A look at longitudinal speed of sound, elastic constant C11 and Debye temperature in crystals of space group I4/mmm

For 16 crystals of space group I4/mmm, we calculated the longitudinal speed of sound, elastic constant C11 and Debye temperature with PBEsol, using the unnamed plane-wave code, and gathered the results in the table.

```
crystal    longitudinal speed of sound (km/s)  C11 (GPa)  elastic Debye temperature (K)
Ti2TaW5                                   4.7        357                            284
YSc2InN4                                  7.8        341                            651
Ba2Sb                                     2.9         43                            165
Nb2Mo3                                    6.1        430                            414
Al3Fe2                                    7.6        277                            642
YSc2InAs4                                 4.9        180                            322
GaNi7P2                                   6.3        311                            478
Nb3CN2                                    8.2        557                            688
Hf2Nb2C3                                  6.3        447                            506
AlCd2Cu5                                  4.6        206                            316
CsCr2P2                                   4.1         78                            279
Ta8W                                      4.3        320                            276
SrCu2S2                                   4.7        156                            308
TaAs2                                     5.0        273                            373
V7Ru                                      6.4        294                            412
NbAl5Ir2                                  6.0        306                            468
```

No crystal in the table exceeds the longitudinal speed of sound of Nb3CN2, at 8.2 km/s, and none falls below that of Ba2Sb, at 2.9 km/s. Here longitudinal speed of sound and Debye temperature go hand in hand. Where the longitudinal speed of sound is higher, the Debye temperature is usually higher too.

Compare V7Ru with NbAl5Ir2. V7Ru has a higher longitudinal speed of sound, 6.4 km/s against 6.0 km/s, and still its Debye temperature, at 412 K, is lower than that of NbAl5Ir2, at 468 K. Averaged over the 4 crystals that contain niobium, the longitudinal speed of sound is 6.6 km/s. Averaged over all the others, it is 5.3 km/s.